Films that contain tin and their calculated electron affinity, ionisation energy and minimum direct gap

The table below lists the electron affinity, ionisation energy and minimum direct gap of 15 films that contain tin, calculated with LDA in GPAW. All structures used here were relaxed beforehand with PBEsol.

```
crystal,crystal structure,film,electron affinity (eV),ionisation energy (eV),minimum direct gap (eV)
HfSnS4(110),–,"8 Å, S at the surface",5.55,6.4,0.82
Mg2Zn3SnO6(10-10),–,"10 Å, Sn at the surface",4.41,5.6,1.37
SnS(110),Pnma,5.6 Å,4.56,5.4,1.05
Si6SnC(11-20),R3m,3.7 Å,4.63,4.8,0.55
GeSnTe2(010),Cm,8.6 Å,4.07,4.6,0.64
SnF2(001),P4_12_12,6.2 Å,3.06,5.9,3.03
SnSe(110),rock salt,12.6 Å,4.36,4.7,0.37
SnPb2Te2Se(10-10),P-3m1,15.4 Å,4.21,4.6,0.40
Hf3Sn3Se2S10(110),–,"8 Å, Se at the surface",5.57,6.2,0.66
TiSnS4(110),Imma,7.5 Å,5.75,6.3,0.54
GeSn(11-20),P3m1,"8.6 Å, H-capped",4.00,4.5,0.47
Sn2Pb3Te3Se2(010),Imm2,12.5 Å,3.73,4.3,0.60
BeSnP2(110),–,"10 Å, P at the surface",4.92,5.3,0.68
Ge3Sn(11-20),P3m1,"10.4 Å, H-capped",3.69,4.4,0.75
Hf3Sn2O10(100),–,"9 Å, Sn at the surface",5.51,5.9,0.66
```

Among the crystals considered, HfSnS4(110) has the highest ionisation energy (6.4 eV) and Sn2Pb3Te3Se2(010) the lowest (4.3 eV). For most of the crystals, a higher ionisation energy goes together with a larger electron affinity. An exception is SnF2(001): its ionisation energy (5.9 eV) is higher than that of SnSe(110) (4.7 eV), yet its electron affinity (3.06 eV) is smaller than that of SnSe(110) (4.36 eV). Separating the 3 crystals that contain hafnium from the others gives mean values of the ionisation energy of 6.2 eV and 5.0 eV, respectively.